## The shear modulus, mean nearest-neighbour distance, minimum optical phonon frequency and Debye temperature of crystals of four elements from calculation

Below are the shear modulus, mean nearest-neighbour distance, minimum optical phonon frequency and Debye temperature of 11 crystals of four elements, all calculated with PET-OMAD-S using UPET.

```
crystal,structure,shear modulus (GPa),mean nearest-neighbour distance (Å),min. optical phonon at Γ (cm⁻¹),elastic Debye temperature (K)
MgCu2GeSe4,I-4,22.8,2.4061,59.6,253
ZnInPTe,R3m,25.9,2.4601,44.0,247
AlGa2SbAs2,I-4m2,33.1,2.5002,60.3,295
Zr2Nb2CN3,P4mm,144.7,2.1898,113.8,637
MgZnCdSe3,P3m1,17.3,2.5144,37.3,217
ZnAl4As4S,R3m,35.3,2.4012,47.9,361
B3AsPN,P3m1,113.0,1.7969,153.9,794
LiMgPtSn,F-43m,39.1,2.7770,118.2,278
Sc2AlGaN4,C2/m,126.0,2.1211,155.1,769
In3SbAsP,P3m1,22.6,2.6251,33.4,221
YGaIn2N4,I4/mmm,104.2,2.1615,-222.1,534
```

- The highest shear modulus in the table belongs to Zr2Nb2CN3 (144.7 GPa), the lowest to MgZnCdSe3 (17.3 GPa).
- The shear modulus and the Debye temperature tend to move together in this set: crystals with a higher shear modulus usually have a higher Debye temperature.
- An exception to this is Zr2Nb2CN3. Its shear modulus (144.7 GPa) is higher than that of B3AsPN (113.0 GPa), yet its Debye temperature (637 K) is lower than the 794 K of B3AsPN.
- Averaged over the 4 crystals that contain nitrogen, the shear modulus is 122.0 GPa. For the rest it is 28.0 GPa.

In the phonon table, I list imaginary frequencies as negative numbers. A negative entry therefore means that the structure is not stable in this form.